Table of density and volume per atom for crystals that contain sulfur

This entry collects density and volume per atom for 15 crystals that contain sulfur. None of the values is measured: I calculated all of them in VASP with PBEsol.

```json
[
  {"crystal": "LiScNbS4", "structure": "P2/m", "density (g/cm³)": 3.5, "volume per atom (Å³)": 18.401},
  {"crystal": "VGaS2", "structure": "R-3m", "density (g/cm³)": 4.5, "volume per atom (Å³)": 17.038},
  {"crystal": "Ge2SnS3", "structure": "P-3m1", "density (g/cm³)": 4.9, "volume per atom (Å³)": 20.507},
  {"crystal": "LiAgCS3", "structure": "Cc", "density (g/cm³)": 3.4, "volume per atom (Å³)": 17.901},
  {"crystal": "Zn2SeS", "structure": "Pmc2_1", "density (g/cm³)": 4.8, "volume per atom (Å³)": 20.782},
  {"crystal": "Cd2Sn4Se3S3", "structure": "P2/m", "density (g/cm³)": 6.0, "volume per atom (Å³)": 23.831},
  {"crystal": "Ag4TeS5", "structure": "I4/m", "density (g/cm³)": 6.5, "volume per atom (Å³)": 18.491},
  {"crystal": "NaLiGa2S4", "structure": "I-4", "density (g/cm³)": 2.9, "volume per atom (Å³)": 21.359},
  {"crystal": "Nb5Te2S2", "structure": "C2/m", "density (g/cm³)": 7.8, "volume per atom (Å³)": 18.527},
  {"crystal": "Cu2AgSbS4", "structure": "I-42m", "density (g/cm³)": 5.0, "volume per atom (Å³)": 20.287},
  {"crystal": "Cu4BiP3S4", "structure": "Pm", "density (g/cm³)": 5.1, "volume per atom (Å³)": 18.567},
  {"crystal": "La2TiCoS6", "structure": "Fm-3m", "density (g/cm³)": 5.1, "volume per atom (Å³)": 18.859},
  {"crystal": "Pt4TeS7", "structure": "R3m", "density (g/cm³)": 7.3, "volume per atom (Å³)": 21.432},
  {"crystal": "Ni3Pb2S2", "structure": "R-3m", "density (g/cm³)": 9.0, "volume per atom (Å³)": 17.190},
  {"crystal": "NaH3SO5", "structure": "Cc", "density (g/cm³)": 2.2, "volume per atom (Å³)": 10.636}
]
```

The density does not follow the volume per atom in any clear way here. Density is the ratio of mean atomic mass to volume per atom. In units of u and Å³, this ratio times 1.6605 is the density in g/cm³. The highest density in the table belongs to Ni3Pb2S2 (9.0 g/cm³), the lowest to NaH3SO5 (2.2 g/cm³). With volumes per atom of 17.038 Å³ and 17.190 Å³, VGaS2 and Ni3Pb2S2 are almost alike in this respect. Their densities, 4.5 g/cm³ and 9.0 g/cm³, are not. Averaged over the 3 crystals that contain tellurium, the density comes to 7.2 g/cm³, against 4.7 g/cm³ for the rest.